Using VASP, we computed the band gap and maximum atomic spin moment of 6 films that contain gadolinium at the r2SCAN level. The results are listed in the table. Prior to these calculations, the crystal structures were relaxed with PBEsol.

```
crystal             crystal structure                    film  band gap (eV)  max. spin moment of an atom (μB)
Gd2O3(0001)                     P-3m1                  11.7 Å           4.16                             6.752
GdCl3(0001)                    P6_3/m                   4.0 Å           4.12                             6.760
KGdS2(11-20)                     R-3m                   4.0 Å           3.23                             6.791
La2GdP3(001)                        –  8 Å, La at the surface           0.00                             6.789
Gd10Y5Au3Te12(001)                  –  9 Å, Gd at the surface           0.00                             6.913
GdP(001)                            –  8 Å, Gd at the surface           0.00                             6.792
```

The largest maximum atomic spin moment in the table belongs to Gd10Y5Au3Te12(001) (6.913 μB) and the smallest maximum atomic spin moment to Gd2O3(0001) (6.752 μB). The band gap and the maximum atomic spin moment are inversely correlated: where the band gap is larger, the maximum atomic spin moment is usually smaller. For KGdS2(11-20) and La2GdP3(001) the trend is reversed: KGdS2(11-20) has the larger band gap of the two (3.23 eV against 0.00 eV), while its maximum atomic spin moment is larger (6.791 μB against 6.789 μB).